# Computed surface energy and mean nearest-neighbour distance for films with (0001) faces

Calculations with MEAM in LAMMPS provided the surface energy and mean nearest-neighbour distance of the 7 films with (0001) faces listed here.

```
crystal	crystal structure	film	surface energy (J/m²)	mean nearest-neighbour distance (Å)
Pb(0001)	hcp	14.6 Å	0.4	3.4331
Li(0001)	hcp	5.1 Å	0.4	2.9337
Ti(0001)	P6/mmm	13.2 Å	2.2	2.7408
Pd(0001)	hcp	6.8 Å	1.4	2.7405
Rh(0001)	hcp	11.0 Å	2.5	2.6818
Cu(0001)	hcp	16.5 Å	1.2	2.5323
Fe2Ni(0001)	CdI2 type	7.2 Å	2.3	2.3968
```

As a tendency, the mean nearest-neighbour distance is smaller for the crystals with a higher surface energy. The tendency fails for Ti(0001) and Cu(0001). Although Ti(0001) has the higher surface energy, 2.2 J/m² against 1.2 J/m², its mean nearest-neighbour distance of 2.7408 Å is larger than the 2.5323 Å of Cu(0001).